Point defects in crystals that contain silicon, density of states near the Fermi level, distance to the site's neighbours and change in volume per atom

Here you find 16 point defects in crystals that contain silicon, each with its density of states near the Fermi level, distance to the site's neighbours and change in volume per atom. These numbers come from PBE calculations run in VASP.

```
crystal     crystal structure                                              defect  DOS within 0.4 eV of the Fermi level (states/eV per atom)  mean distance to neighbours (Å)  change in volume (%)
NbSiC2                   P3m1                                            16.7% Bi                                                      0.303                             2.51                   9.4
ZrHfTi2Si4                 Pm                                            12.5% In                                                      0.446                             2.81                   4.3
W3Si5Ge                  Fmm2                          Bi-doped, cell of 27 atoms                                                      0.200                             2.77                   4.0
FeCoSi4                  R-3m                          Al-doped, cell of 24 atoms                                                      0.432                             2.52                   3.3
HfTi3Si4                   Pm                                              25% Ge                                                      0.404                             2.66                   2.0
MoSiC2                    R3m                                              25% Ta                                                      0.417                             2.11                   1.4
Ti3TaSi4                 Pmmm                                            6.25% As                                                      0.604                             2.87                   1.3
FeNiSi4                  R-3m                          Cr-doped, cell of 24 atoms                                                      0.407                             2.41                   1.2
HfTiSi4                  F222                          Mg-doped, cell of 36 atoms                                                      0.364                             2.86                   1.1
CoPtSi4                  R-3m                                              25% Ga                                                      0.283                             2.57                   1.1
LaSi2                I4_1/amd                          Al-doped, cell of 30 atoms                                                      0.493                             2.44                   0.5
TiTaSi4                  Amm2                          Al-doped, cell of 30 atoms                                                      0.385                             2.64                   0.2
SrAuSi3                  I4mm                          Zn-doped, cell of 25 atoms                                                      0.268                             2.54                  -0.2
ZrTiSi4                P2_1/m                          Hf-doped, cell of 24 atoms                                                      0.278                             2.79                  -0.4
ZrSi                     Pnma  12.5% Nb, −0.75% biaxial strain in the (010) plane                                                      0.348                             2.75                  -0.9
TaW2Si6                  C2/m                          Mn-doped, cell of 27 atoms                                                      0.255                             2.60                  -1.4
```

Looking at the distance to the site's neighbours column, the values range from 2.11 Å for MoSiC2 with 25% Ta up to 2.87 Å for Ti3TaSi4 with 6.25% As. There is no clear connection between the density of states near the Fermi level and the distance to the site's neighbours of these crystals. If you take only the 6 crystals that contain titanium, the mean distance to the site's neighbours is 2.77 Å, compared with 2.52 Å for the rest.